For 6 crystals that contain indium, the formation energy and volume per atom were calculated with r2SCAN+rVV10 using the unnamed code and are given below.

| crystal | formation energy (eV/atom) | volume per atom (Å³) |
|---|---|---|
| Ti2InN (P6_3/mmc) | −1.268 | 14.180 |
| LiInS2 (I-42d) | −1.182 | 22.459 |
| Li2TmIn (Heusler) | −0.277 | 20.190 |
| In3NiAg (P3m1) | −0.094 | 19.522 |
| InAu4 (P-6m2) | 0.017 | 18.282 |
| InB2P3 (Fmm2) | 0.128 | 19.208 |

The largest volume per atom in the table is found for LiInS2 (22.459 Å³), the smallest for Ti2InN (14.180 Å³). Within this set, the volume per atom gives no clear indication of the formation energy.